For 9 crystals that contain selenium, the band gaps were calculated in VASP 6.6.1 with mBEEF. The results are tabulated here. Structures: relaxed with HSE06+D3 before these calculations. The mean atomic mass is not a calculated result. It follows from the formula.

```
crystal	structure	mean atomic mass (u)	band gap (eV)
H3SeC4	P2_1/c	16.25	2.64
H2SeC4N	P2_1/c	17.88	3.15
Se2C	Pnma	56.65	2.72
MgPSe3	R-3	58.44	2.77
Mg2AsPSe6	R3	62.83	2.19
MgAsSe3	R-3	67.23	2.06
Mo4Se7S	R3m	80.72	1.20
WMoSe4	Amm2	99.28	1.25
WMoSe4	P-6m2	99.28	1.26
```

Where the band gap is larger, the mean atomic mass is usually lower. Compare MgPSe3 and H3SeC4: band gap 2.77 eV against 2.64 eV, mean atomic mass 58.44 u against 16.25 u. Despite the larger band gap, MgPSe3 has the higher mean atomic mass. Of all entries, H2SeC4N shows the largest band gap (3.15 eV) and Mo4Se7S the smallest band gap (1.20 eV).